Calculated lattice parameter c and Drude plasma energy of crystals of space group Imma

The table below lists the lattice parameter c and Drude plasma energy of 9 crystals of space group Imma. All values were calculated with r2SCAN using the unnamed plane-wave code.

```
crystal,c (Å),Drude plasma energy (eV)
WMoN,8.190,5.0
TiMoN,7.995,3.9
TiAlCu,6.908,3.8
TaAlCu,6.926,3.7
VMoN,7.814,3.4
AlCuMo,6.781,3.3
AlCuW,6.760,3.3
LaIn2,9.236,2.8
BaIn2,8.616,2.1
```

- The lattice parameter c and the Drude plasma energy do not appear to be related in any clear way for the crystals listed here.
- Of all entries, the Drude plasma energy of WMoN is the highest, with 5.0 eV. The Drude plasma energy of BaIn2 is the lowest, with 2.1 eV.
- A mean Drude plasma energy of 4.1 eV is obtained for the 3 crystals that contain nitrogen, as compared with 3.2 eV for the others.